## Table of distance to the site's neighbours and maximum gap near the Fermi level for point defects in crystals that contain nitrogen

Calculated values, PBE in VASP: distance to the site's neighbours and maximum gap near the Fermi level for 10 point defects in crystals that contain nitrogen, one row per crystal.

| crystal | crystal structure | defect | mean distance to neighbours (Å) | max. gap near the Fermi level (eV) |
|---|---|---|---|---|
| Al2GaN3 | P6_3mc | Ge-doped, cell of 48 atoms | 1.962 | 2.6 |
| Al2InN3 | Cmc2_1 | Ge-doped, cell of 36 atoms | 1.983 | 2.1 |
| Si3Ge3N8 | R-3m | Sb-doped, cell of 28 atoms | 2.019 | 1.5 |
| HfAlN2F | P-6m2 | 16.7% Zn | 2.114 | 2.1 |
| Ga3AlN4 | Pm | 8.33% Sn | 2.131 | 1.8 |
| Sc2AlN3 | Immm | Ti-doped, cell of 30 atoms | 2.146 | 0.4 |
| ScAl2InN4 | I-4 | Sn-doped, cell of 32 atoms | 2.198 | 2.1 |
| AlGa4InN6 | P3m1 | P-doped, cell of 48 atoms | 2.209 | 0.8 |
| InAlN2 | Cm | S-doped, cell of 36 atoms | 2.408 | 1.0 |
| YScIn2N4 | Cm | 12.5% Pb | 2.485 | 0.7 |

The maximum gap near the Fermi level runs from 0.4 eV for Ti-doped Sc2AlN3 up to 2.6 eV for Ge-doped Al2GaN3. As a rough rule, a larger maximum gap near the Fermi level comes with a smaller distance to the site's neighbours in these crystals. One exception is Sn-doped ScAl2InN4: its maximum gap near the Fermi level is larger than that of Sb-doped Si3Ge3N8 (2.1 eV against 1.5 eV), yet its distance to the site's neighbours is larger (2.198 Å against 2.019 Å).